For 6 films with (100) faces we computed the work function and density of states near the Fermi level with PBEsol+D3(BJ) in VASP 6.6.1, and the results are collected in the table. Before these calculations, the structures had already been relaxed with PBE.

```
crystal,crystal structure,film,work function (eV),DOS within 0.2 eV of the Fermi level (states/eV per atom)
Al3Ga(100),P2_1/m,13.3 Å,4.2,0.4
In2BiSb(100),–,"10 Å, Sb at the surface",4.1,0.3
AlAg(100),P2/m,13.5 Å,4.2,0.3
In2BiAs(100),–,"10 Å, As at the surface",4.3,0.3
La2CuO4(100),I4/mmm,10.0 Å,4.4,0.2
InBi(100),–,"10 Å, Bi at the surface",4.0,0.4
```

The largest work function belongs to La2CuO4(100) (4.4 eV), the smallest work function to InBi(100) (4.0 eV). A lower density of states near the Fermi level is usually found in the crystals with a larger work function, although not in every case. Compare Al3Ga(100) with In2BiSb(100). Although Al3Ga(100) has a larger work function (4.2 eV versus 4.1 eV), its density of states near the Fermi level is higher (0.4 states/eV per atom versus 0.3 states/eV per atom).